# On the elastic constant C44, elastic constant C33 and Poisson's ratio of crystals of three elements

For 14 crystals of three elements, the table gives the elastic constant C44, elastic constant C33 and Poisson's ratio. The values come from calculations with PET-OMat-S, carried out in UPET 0.3.1.

```
crystal   structure  C44 (GPa)  C33 (GPa)  Poisson's ratio
Cu4GeTe5       R-3m         36       93.8             0.34
Sc2TlBi3      P-6m2          7       40.4             0.44
Al5GaN6       P-6m2        171      217.1             0.26
In5As2P3      I-4m2         38       78.5             0.27
In6PN5         P3m1         37      183.4             0.32
Hf4NbC5      I4/mmm        158      520.5             0.21
AlAuTe2        P3m1         10       74.8             0.40
VPdSi         P-62m        103      176.4             0.31
CaLiAs        P-6m2         16       91.6             0.24
SnPbSe2        R-3m         38       63.7             0.29
NbCu3Se4      I-42m         18       78.4             0.39
Al3NiPt        P3m1         79      287.9             0.27
Ta2NbC3      I4/mmm        138      615.4             0.26
Y2TiGe2      P4/mbm         72      139.6             0.24
```

The elastic constant C44 and the Poisson's ratio broadly run in opposite directions. Compare VPdSi with CaLiAs. The elastic constant C44 is 103 GPa for VPdSi and 16 GPa for CaLiAs. The Poisson's ratio, however, is 0.31 for VPdSi and 0.24 for CaLiAs, so it is higher for VPdSi.